**Table: surface energy and density of states near the Fermi level for films with (10-10) faces**

The table below lists the surface energy and density of states near the Fermi level of 8 films with (10-10) faces, all calculated with PBEsol in the unnamed code.

```
crystal          crystal structure    film  surface energy (J/m²)  DOS within 0.2 eV of the Fermi level (states/eV per atom)
Pd2Si(10-10)                 P-62m  11.2 Å                    1.7                                                       0.26
FeNi(10-10)                   R-3m   3.6 Å                    2.7                                                       1.19
ScOs2(10-10)              P6_3/mmc   8.9 Å                    2.7                                                       1.14
ZrN(10-10)               NiAs type   5.5 Å                    2.3                                                       0.44
PdPt2Sn6(10-10)              P-3m1  11.8 Å                    0.9                                                       0.48
Cr2N(10-10)                  P-31m   4.1 Å                    3.0                                                       1.38
CuAuSn2(10-10)               P-3m1   7.3 Å                    0.9                                                       0.55
Al3CoNi2(10-10)              P-3m1   7.0 Å                    2.2                                                       0.59
```

There is a rough trend that the surface energy is higher where the density of states near the Fermi level is higher. CuAuSn2(10-10) and ZrN(10-10) do not follow this. The density of states near the Fermi level of CuAuSn2(10-10) is higher (0.55 states/eV per atom versus 0.44 states/eV per atom), but its surface energy of 0.9 J/m² is lower than the 2.3 J/m² of ZrN(10-10).